The table below collects the defect formation energy, maximum shift of a host atom and outward shift of the neighbours of 6 lithium vacancies in crystals that contain silver, all of which were calculated at the PET-OMat-S level with UPET.

```
crystal,crystal structure,defect,defect formation energy (eV),max. shift of a host atom (Å),mean outward shift of neighbours (Å)
Li2AgSn,F-43m,"Li vacancy (next to 4 Ag and 4 Li), cell of 31 atoms",1.11,0.24,-0.13
LiAlAg2,Heusler,"Li vacancy, cell of 31 atoms",1.30,0.07,-0.07
LiAg,P3m1,"Li vacancy (site 1 of 2), cell of 35 atoms",0.52,0.06,-0.03
LiAg3,P6_3/mmc,"Li vacancy, +3% biaxial strain in the (0001) plane, cell of 23 atoms",0.78,0.02,-0.01
BaLiAgGeSe4,I-4,"Li vacancy, cell of 31 atoms",2.10,0.27,0.05
LiAg3O2,Ibam,"Li vacancy, cell of 23 atoms",3.19,0.29,0.23
```

At one end of the range of defect formation energies stands the Li vacancy in LiAg3O2 with 3.19 eV, at the other the Li vacancy in LiAg with 0.52 eV. Taken together, the entries show the defect formation energy growing with the maximum shift of a host atom in most cases, so that a larger maximum shift of a host atom mostly goes with a higher defect formation energy. A counterexample is provided by the Li vacancy in Li2AgSn, whose maximum shift of a host atom is larger than that of the Li vacancy in LiAlAg2 (0.24 Å against 0.07 Å) while its defect formation energy is lower (1.11 eV against 1.30 eV).

The defects are neutral, and their energies refer to atoms exchanged with the pure elements.